The values of maximum atomic spin moment and maximum gap near the Fermi level shown here for 6 point defects in crystals that contain germanium were obtained from calculations with PBEsol+D3(BJ), run in VASP. Structural relaxation was carried out in advance with PBE, and the values were calculated for those structures.

| crystal | crystal structure | defect | max. spin moment of an atom (μB) | max. gap near the Fermi level (eV) |
|---|---|---|---|---|
| Si3GeSn2N8 | Pm | 12.5% C | 0.37 | 0.7 |
| Si3GeO8 | P2/m | Bi-doped, cell of 48 atoms | 0.24 | 1.8 |
| Si5GeN8 | R-3m | Si vacancy (4-fold site), cell of 27 atoms | 0.00 | 2.0 |
| GeSnO4 | Cmmm | Ge vacancy, cell of 23 atoms | 0.47 | 1.1 |
| Ge2N2O | Cmc2_1 | 16.7% H | 0.17 | 1.6 |
| Mg2SiGeN4 | Pc | N vacancy (site 4 of 4), cell of 31 atoms | 0.14 | 1.8 |

In maximum gap near the Fermi level, the table spans from Si3GeSn2N8 with 12.5% C, at 0.7 eV, up to the Si vacancy in Si5GeN8, at 2.0 eV. There is a general tendency for a larger maximum gap near the Fermi level to go with a smaller maximum atomic spin moment. The comparison of Bi-doped Si3GeO8 with Ge2N2O with 16.7% H runs against the tendency: the maximum gap near the Fermi level of Bi-doped Si3GeO8 is larger (1.8 eV against 1.6 eV), whereas its maximum atomic spin moment is larger (0.24 μB against 0.17 μB).